Calculated band gap, electron affinity and ionisation energy of sheets that contain cadmium

Listed below are the band gap, electron affinity and ionisation energy of 18 sheets that contain cadmium, as calculated with PBE in VASP 6.6.1.

```
crystal     band gap (eV)  electron affinity (eV)  ionisation energy (eV)
CdAsO3              0.944                     6.3                     7.3
CdPO3               1.353                     6.3                     7.6
CdHgCl4             2.673                     5.1                     7.7
ZnCdF4              3.877                     4.9                     8.8
MgCdHg2Br8          2.110                     4.9                     7.0
CdHgI4              1.376                     4.9                     6.3
AlInCdSe4           0.410                     4.6                     5.0
AlInCdTe4           0.193                     4.3                     4.5
Cd2Br3Cl            3.256                     4.1                     7.3
CdSn2PbCl8          2.781                     4.1                     6.9
CaCdCl4             4.038                     4.0                     8.1
ZnCd2Cl6            3.991                     3.9                     7.9
CdSnI4              1.895                     3.9                     5.8
ZnCdBr4             3.268                     3.9                     7.2
MgCdBr4             3.349                     3.9                     7.2
CdSnCl4             3.047                     3.8                     6.8
Cd2PI               0.597                     3.7                     4.3
CaCdH4O4            2.837                     1.8                     4.6
```

At the top end of the ionisation energy range stands ZnCdF4 with 8.8 eV. The bottom end is Cd2PI with 4.3 eV. A higher ionisation energy usually goes with a larger band gap in this table, with some exceptions. Not every pair follows this. CdAsO3 has a higher ionisation energy than CaCdH4O4, 7.3 eV against 4.6 eV, yet its band gap is smaller: 0.944 eV against 2.837 eV. For the crystals that contain zinc, 3 in number, the mean ionisation energy is 8.0 eV. The rest come to 6.4 eV.